## Calculated longitudinal speed of sound and Young's modulus of crystals of space group P4/mmm

This table gives calculated values, not measured ones: the longitudinal speed of sound and Young's modulus of 15 crystals of space group P4/mmm, obtained with MACE-MPA-0 in MACE 0.3.16.

```
crystal    longitudinal speed of sound (km/s)  Young's modulus (GPa)
LaSnPb2                                   2.9                     55
AlAg                                      3.8                     39
RbMg4As2P                                 3.8                     36
SrCa2PbO                                  4.4                     88
TiCu2W                                    4.7                    152
CaIrSO2                                   5.5                    131
Co2NiIr                                   5.6                    324
SrZrSeO2                                  5.8                    130
ScAlBi2O6                                 5.9                    221
Al5Ni                                     6.4                     91
Al2CoCu                                   6.5                    185
AlNi                                      6.7                    185
HfTi2NbN4                                 7.2                    323
ReWO6                                     7.3                    293
LuScAl2O6                                 7.8                    325
```

A higher Young's modulus tends to go with a higher longitudinal speed of sound in this table. Counter to this tendency, the longitudinal speed of sound of Co2NiIr (5.6 km/s) is lower than that of AlNi (6.7 km/s), even though the Young's modulus of Co2NiIr is higher (324 GPa vs 185 GPa).

The comparison of TiCu2W with Al5Ni gives another counterexample. Although TiCu2W has the higher Young's modulus of the two (152 GPa against 91 GPa), its longitudinal speed of sound is lower than that of Al5Ni, at 4.7 km/s against 6.4 km/s. RbMg4As2P marks the lower end of the Young's modulus values with 36 GPa, and LuScAl2O6 the upper end with 325 GPa. For Co2NiIr and LuScAl2O6, the longitudinal speed of sound differs clearly (5.6 km/s and 7.8 km/s), although the Young's modulus is nearly the same (324 GPa and 325 GPa).